**Films with (110) faces: band gap, electron affinity, surface energy and ionisation energy**

The table lists the band gap, electron affinity, surface energy and ionisation energy of 10 films with (110) faces. All values were calculated with r2SCAN in VASP.

<table>
<tr><th>crystal</th><th>crystal structure</th><th>film</th><th>band gap (eV)</th><th>electron affinity (eV)</th><th>surface energy (J/m²)</th><th>ionisation energy (eV)</th></tr>
<tr><td>LiF(110)</td><td>rock salt</td><td>10.1 Å</td><td>7.0</td><td>0.570</td><td>1.0</td><td>7.5</td></tr>
<tr><td>Cs2IBr(110)</td><td>P4/mmm</td><td>9.3 Å</td><td>4.3</td><td>1.025</td><td>0.1</td><td>5.3</td></tr>
<tr><td>ZrO2(110)</td><td>I4_1/amd</td><td>4.2 Å</td><td>3.2</td><td>2.265</td><td>1.9</td><td>5.5</td></tr>
<tr><td>Li2VO2F(110)</td><td>C2/m</td><td>7.9 Å</td><td>0.6</td><td>2.576</td><td>1.2</td><td>3.2</td></tr>
<tr><td>MgSe(110)</td><td>zinc blende</td><td>12.6 Å</td><td>3.4</td><td>3.128</td><td>0.5</td><td>6.5</td></tr>
<tr><td>CaC2(110)</td><td>I4/mmm</td><td>16.2 Å</td><td>1.8</td><td>3.413</td><td>0.5</td><td>5.2</td></tr>
<tr><td>BeS(110)</td><td>zinc blende</td><td>15.5 Å</td><td>3.3</td><td>3.448</td><td>0.7</td><td>6.7</td></tr>
<tr><td>HgSe(110)</td><td>zinc blende</td><td>8.7 Å</td><td>0.8</td><td>4.707</td><td>0.2</td><td>5.5</td></tr>
<tr><td>BP(110)</td><td>zinc blende</td><td>14.4 Å</td><td>0.6</td><td>5.081</td><td>2.1</td><td>5.7</td></tr>
<tr><td>HfSnS4(110)</td><td>Imma</td><td>7.7 Å</td><td>1.2</td><td>5.224</td><td>0.5</td><td>6.4</td></tr>
</table>

As a rule here, the band gap is smaller in crystals whose electron affinity is larger. Not every crystal fits. BeS(110) has the larger electron affinity (3.448 eV, against 2.576 eV for Li2VO2F(110)) but the larger band gap (3.3 eV, against 0.6 eV).